For 16 crystals that contain titanium, the bulk modulus and elastic constant C11 were calculated with PET-OMat-S using UPET 0.3.1, and the results are collected in the table below. No calculation was needed for the mean atomic mass, which is obtained from the formula.

```
crystal,structure,bulk modulus (GPa),mean atomic mass (u),C11 (GPa)
TiW5N6,P-31m,355.9,88,594.2
Ti2NbN3,I4/mmm,272.9,38,446.0
Ti3VWC5,R3m,269.4,44,505.1
ZrHf2TiC2N2,P3m1,222.5,69,440.6
TiMn2Mo,Heusler,218.1,63,406.5
TiCrCN,R3m,214.8,31,373.1
TiTa2NbCo8,P3m1,200.1,81,358.6
ScTiO3,cubic perovskite,192.0,28,351.5
TiNbAl2Co4,P4/mmm,179.1,54,325.1
HfTiRu3,P4mm,178.8,106,252.9
TiCo2Si2,I4/mmm,174.1,44,248.8
TiNb3Al2Cu6,P-3m1,148.2,63,222.6
TiNi6SiGe5,P-6m2,146.1,61,198.7
Ti2AlN,P6_3/mmc,144.7,34,272.2
TiCrAlC,P-3m1,142.0,35,279.5
TiNiF6,Fm-3m,89.0,28,202.5
```

TiW5N6 has the highest elastic constant C11 in the table, at 594.2 GPa, whereas the lowest elastic constant C11 belongs to TiNi6SiGe5, at 198.7 GPa. The elastic constant C11 and the bulk modulus broadly move together. A crystal with a higher elastic constant C11 will usually have a higher bulk modulus, though not always. Compare TiCrAlC with TiCo2Si2: TiCrAlC has the higher elastic constant C11 (279.5 GPa against 248.8 GPa) but the lower bulk modulus (142.0 GPa against 174.1 GPa).